## Mean nearest-neighbour distance and minimum direct gap: crystals of space group I-42d

Each of the 8 crystals of space group I-42d in this table has its mean nearest-neighbour distance and minimum direct gap given, calculated with SG4 in VASP 6.6.1.

```
crystal	mean nearest-neighbour distance (Å)	minimum direct gap (eV)
ScCuSe2	2.446	1.3
ZnSnP2	2.396	0.9
MgGeP2	2.373	1.2
MgGeN2	1.921	2.6
Cd2GeO4	1.899	1.1
Mg2GeO4	1.824	3.3
Zn2GeO4	1.823	2.0
SiO2	1.617	6.0
```

Crystals with a larger mean nearest-neighbour distance mostly have a smaller minimum direct gap. Compare ScCuSe2 and Cd2GeO4. The mean nearest-neighbour distance of ScCuSe2 is larger, 2.446 Å against 1.899 Å, but its minimum direct gap is larger: 1.3 eV against 1.1 eV. The minimum direct gap ranges from 0.9 eV for ZnSnP2 up to 6.0 eV for SiO2.